## Crystals of space group P-4m2 that contain oxygen: calculated minimum direct gap and volume per atom

We calculated the minimum direct gap and volume per atom of 9 crystals of space group P-4m2 that contain oxygen with LDA, using CP2K 2026.2, and the results are collected in the table.

```
crystal    minimum direct gap (eV)  volume per atom (Å³)
Si2GeSnO8                     3.69                  19.8
ZrSO                          1.35                  18.0
Ca2SO                         2.20                  16.8
Si2SnCO8                      3.51                  16.8
CaZnO2                        1.97                  12.5
Zn3CdO4                       0.17                  12.5
ZrTi3O8                       2.17                  11.7
MgZnO2                        1.83                  11.6
ZrTiO4                        2.40                  10.1
```

In this set, the minimum direct gap does not follow the volume per atom in any recognisable way. Among the crystals, 3 contain zinc. Their mean volume per atom is 12.2 Å³, whereas that of the others is 15.5 Å³. No crystal in the table exceeds Si2GeSnO8 in volume per atom, which reaches 19.8 Å³ there, and none falls below ZrTiO4, at 10.1 Å³.